The table below lists 8 crystals that contain sulfur. For each crystal it gives the elastic constant C11, mean nearest-neighbour distance and transverse speed of sound. All values were calculated with r2SCAN+D3(BJ) in the unnamed plane-wave code.

| crystal | C11 (GPa) | mean nearest-neighbour distance (Å) | transverse speed of sound (km/s) |
|---|---|---|---|
| ScGaAu2S4 (P-3m1) | 95.77 | 2.33 | 1.9 |
| YBiS2O (P4/nmm) | 162.58 | 2.46 | 2.3 |
| Zn3TeS2 (I-4m2) | 122.23 | 2.39 | 2.5 |
| CdS (wurtzite) | 85.77 | 2.53 | 1.8 |
| ZnHgSeS (R3m) | 86.81 | 2.44 | 1.7 |
| InAgS2 (I-42d) | 73.35 | 2.49 | 1.7 |
| Cd3TeS2 (I-4m2) | 83.15 | 2.59 | 1.7 |
| Zn2Hg2TeSe2S (R3m) | 82.51 | 2.49 | 1.7 |

Now compare the transverse speed of sound with the elastic constant C11. Crystals with a higher transverse speed of sound mostly have a higher elastic constant C11 as well. This is a tendency, not a strict rule. Here is one exception. The transverse speed of sound of Zn3TeS2 is 2.5 km/s, and that of YBiS2O is 2.3 km/s. So Zn3TeS2 has the higher transverse speed of sound. But the elastic constant C11 of Zn3TeS2 is lower: 122.23 GPa, compared with 162.58 GPa for YBiS2O.